For 12 point defects in crystals that contain carbon, the density of states near the Fermi level and outward shift of the neighbours were calculated with r2SCAN. The calculations were run in the unnamed code, and the results are collected in the table.

\begin{tabular}{lrrrr}
\hline
crystal & crystal structure & defect & DOS within 0.4 eV of the Fermi level (states/eV per atom) & mean outward shift of neighbours (Å) \\
\hline
TaSi2C3 & P3m1 & Ta vacancy (site 1 of 2), cell of 47 atoms & 0.16 & 0.089 \\
HfWCN & P3m1 & N vacancy, cell of 35 atoms & 0.39 & 0.028 \\
LaB5C & P4mm & La vacancy, cell of 55 atoms & 0.18 & -0.016 \\
Nb3CN2 & P-6m2 & C vacancy, cell of 23 atoms & 0.30 & 0.035 \\
Ti4HgPbC2 & P-6m2 & Ti vacancy (site 2 of 2), cell of 31 atoms & 0.51 & 0.107 \\
Zr3HfCN3 & Pmmm & N-on-C antisite, cell of 32 atoms & 0.29 & 0.017 \\
TiTaNb2C4 & P4mm & C vacancy (next to 5 Nb and 1 Ti), cell of 31 atoms & 0.32 & 0.083 \\
Si6GeC5 & Pmm2 & C vacancy (site 3 of 3), cell of 47 atoms & 0.06 & -0.067 \\
ZrTa3C4 & P2\_1/m & C vacancy (next to 3 Ta and 3 Zr), cell of 31 atoms & 0.30 & 0.072 \\
Ta4GeC3 & P-43m & C vacancy, cell of 63 atoms & 0.43 & -0.095 \\
HfTi5W2C8 & C2/m & W vacancy, cell of 31 atoms & 0.22 & 0.045 \\
Ti4C3N & Pm-3m & N vacancy, cell of 31 atoms & 0.25 & 0.101 \\
\hline
\end{tabular}

Of all crystals in the table, the C vacancy in Si6GeC5 has the lowest density of states near the Fermi level (0.06 states/eV per atom) and the Ti vacancy in Ti4HgPbC2 the highest (0.51 states/eV per atom). When the density of states near the Fermi level and the outward shift of the neighbours are compared across the table, no consistent relation is found.